**The maximum shift of a host atom, maximum atomic spin moment and maximum gap near the Fermi level of tin vacancies from calculation**

I ran PBE calculations in VASP 6.6.1 for 8 tin vacancies, and the table gives their maximum shift of a host atom, maximum atomic spin moment and maximum gap near the Fermi level.

| crystal | crystal structure | defect | max. shift of a host atom (Å) | max. spin moment of an atom (μB) | max. gap near the Fermi level (eV) |
|---|---|---|---|---|---|
| SnSiO4 | P-42_1m | Sn vacancy, cell of 23 atoms | 0.10 | 0.5 | 1.66 |
| HfSn3O8 | Pmmm | Sn vacancy (site 3 of 3), cell of 23 atoms | 0.15 | 0.5 | 1.47 |
| GeSnO4 | Pmn2_1 | Sn vacancy, cell of 23 atoms | 0.30 | 0.6 | 0.54 |
| CdSnO3 | R-3 | Sn vacancy, cell of 29 atoms | 0.30 | 0.7 | 0.39 |
| ZnCdSn2O6 | R3 | Sn vacancy (site 1 of 2), cell of 39 atoms | 0.35 | 0.4 | 0.85 |
| MgCdSn2O6 | R3 | Sn vacancy (site 1 of 2), cell of 39 atoms | 0.46 | 0.5 | 1.11 |
| HfSnO4 | Cmmm | Sn vacancy, +1.6% biaxial strain in the (100) plane, cell of 23 atoms | 0.49 | 0.6 | 2.37 |
| SnO2 | I4_1/amd | Sn vacancy, cell of 29 atoms | 0.60 | 0.5 | 1.14 |

The largest maximum shift of a host atom in the table belongs to the Sn vacancy in SnO2 (0.60 Å), the smallest to the Sn vacancy in SnSiO4 (0.10 Å). There is no clear trend linking the maximum gap near the Fermi level to the maximum shift of a host atom in these results.